# Computed longitudinal speed of sound and density in crystals that contain indium

For this exercise I calculated the longitudinal speed of sound and density of 17 crystals that contain indium with r2SCAN+rVV10, running VASP 6.6.1, and collected the results in the table below.

| crystal | structure | longitudinal speed of sound (km/s) | density (g/cm³) |
|---|---|---|---|
| InBi | zinc blende | 2.889 | 7.058 |
| InSb | zinc blende | 3.660 | 5.651 |
| ScIn3 | Cu3Au type | 3.799 | 7.206 |
| InAs | Pa-3 | 4.061 | 6.112 |
| InAs | wurtzite | 4.171 | 5.591 |
| InAs | zinc blende | 4.173 | 5.590 |
| GaIn3As4 | Pmm2 | 4.373 | 5.552 |
| GaIn3As4 | P-43m | 4.374 | 5.554 |
| In3AsP2 | P3m1 | 4.683 | 5.057 |
| In4AsP3 | P-43m | 4.720 | 4.981 |
| In4AsPN2 | P-42m | 4.818 | 5.975 |
| In4AsN3 | P-43m | 4.972 | 6.561 |
| InBSbP | R3m | 5.221 | 5.319 |
| InN | wurtzite | 5.605 | 6.890 |
| Al2In2AsP3 | Pm | 5.702 | 4.003 |
| GaInN2 | R-3m | 6.704 | 8.047 |
| YAlIn2N4 | P2/m | 6.811 | 6.876 |

Of all entries, YAlIn2N4 has the highest longitudinal speed of sound, at 6.811 km/s, and InBi the lowest, at 2.889 km/s. Among these crystals, knowing the longitudinal speed of sound tells me little about the density. I find InN and Al2In2AsP3 nearly matched in longitudinal speed of sound (5.605 km/s, 5.702 km/s), while their density values (6.890 g/cm³, 4.003 g/cm³) are clearly different. I split the table into the 5 crystals that contain nitrogen and the remaining ones. Their mean longitudinal speeds of sound are 5.782 km/s and 4.319 km/s. Moving one element down its group gives InAs (zinc blende) 4.173 km/s, InSb 3.660 km/s, InBi 2.889 km/s. The longitudinal speed of sound decreases throughout. These results do not show that every crystal here can be made, and a few exist only on paper.